For 6 crystals that contain germanium, the bulk modulus, Young's modulus and formation energy given below were calculated with PBE using VASP.

| crystal | structure | bulk modulus (GPa) | Young's modulus (GPa) | formation energy (eV/atom) |
|---|---|---|---|---|
| Ti2GeO6 | C2 | 10 | 29.82 | -2.5625 |
| Ca3GeS | Pm-3m | 39 | 65.23 | -0.9360 |
| Hf4SiGeSn2O16 | Pmmm | 201 | 256.10 | -2.6440 |
| SiGe2SnO8 | Cmm2 | 208 | 306.43 | -1.8040 |
| WSiGe | P4/mmm | 195 | 371.13 | -0.1003 |
| GeC3 | P-4m2 | 250 | 521.05 | 0.8299 |

Of the crystals listed, GeC3 has the highest formation energy (0.8299 eV/atom) and Hf4SiGeSn2O16 the lowest formation energy (-2.6440 eV/atom). In most cases the formation energy is higher where the Young's modulus is higher. Although the Young's modulus of Hf4SiGeSn2O16 is higher than that of Ti2GeO6 (256.10 GPa against 29.82 GPa), its formation energy is lower (-2.6440 eV/atom against -2.5625 eV/atom). Crystals that contain oxygen, 3 in number, average a formation energy of -2.3368 eV/atom, the others -0.0688 eV/atom.